# Computed substitution energy and distance to the site's neighbours for point defects in crystals that contain sulfur

Calculations with MACE-MPA-0 in MACE have now been completed for 7 point defects in crystals that contain sulfur, and the table presents the resulting substitution energy and distance to the site's neighbours.

```
crystal    crystal structure                             defect  substitution energy (eV)  mean distance to neighbours (Å)
CdHgS2                   R3m         Cu-doped, cell of 28 atoms                      0.05                            2.329
ScBS3                  I-4m2         Ge-doped, cell of 25 atoms                     −0.87                            2.338
CoCu2SnS4              I-42m         Mn-doped, cell of 32 atoms                     −0.31                            2.382
ZnGa2S4                    –  Al-doped, sheet, cell of 28 atoms                     −1.66                            2.441
GeS                        –  As-doped, sheet, cell of 32 atoms                      1.13                            2.543
Sb4Te3S3                   –   N-doped, sheet, cell of 20 atoms                      2.23                            2.741
CsLaS2                  R-3m          P-doped, cell of 28 atoms                      2.53                            2.903
```

- The highest substitution energy in the table belongs to P-doped CsLaS2 (2.53 eV), the lowest to Al-doped ZnGa2S4 (−1.66 eV).
- Where the distance to the site's neighbours is larger, the substitution energy is usually higher too.
- One departure from the trend concerns Al-doped ZnGa2S4 and Cu-doped CdHgS2. With a distance to the site's neighbours of 2.441 Å, Al-doped ZnGa2S4 lies above Cu-doped CdHgS2 at 2.329 Å, but its substitution energy, −1.66 eV, is lower than that of Cu-doped CdHgS2, 0.05 eV.

The defect energies are stated for neutral defects, with atoms exchanged with the pure elements.